## The minimum direct gap and effective electron mass of crystals that contain oxygen

The table covers 12 crystals that contain oxygen. Its columns give the minimum direct gap and effective electron mass, as calculated with PBE+rVV10L in VASP. All structures were first relaxed with PBEsol. The values were then calculated on these structures.

```
crystal,minimum direct gap (eV),electron mass (mₑ)
Y2TaNbO8 (C2),3.891,3.25
Ge2CO6 (C2),3.797,0.51
ZrGeO4 (Pmma),2.648,0.41
NbAlO4 (Pmn2_1),2.489,1.26
Li3SbO4 (I4/mmm),2.335,0.59
NaAgI2O6 (Pc),2.149,0.79
La2YScO6 (P4/mmm),1.874,0.94
Cd2SiGeO6 (R-3),1.859,0.23
Sn2CO6 (C2),1.811,0.32
SrCaSn2O6 (P4/mmm),1.698,0.21
NbBiO4 (Cmmm),1.274,0.51
SnO2 (rutile),0.917,0.18
```

Of the crystals in the table, Y2TaNbO8 has the largest minimum direct gap, at 3.891 eV. SnO2 has the smallest, at 0.917 eV. Crystals with a larger effective electron mass mostly have a larger minimum direct gap as well.

Compare La2YScO6 and ZrGeO4. The effective electron mass is 0.94 mₑ for La2YScO6 and 0.41 mₑ for ZrGeO4. The minimum direct gap is 1.874 eV for La2YScO6 and 2.648 eV for ZrGeO4. So La2YScO6 has the larger effective electron mass but the smaller minimum direct gap. NbBiO4 is another exception. Its effective electron mass of 0.51 mₑ is larger than that of Cd2SiGeO6 (0.23 mₑ), yet its minimum direct gap of 1.274 eV is smaller than the 1.859 eV of Cd2SiGeO6. The table holds 3 crystals that contain tin. The mean minimum direct gap is 1.475 eV for these and 2.480 eV for the rest.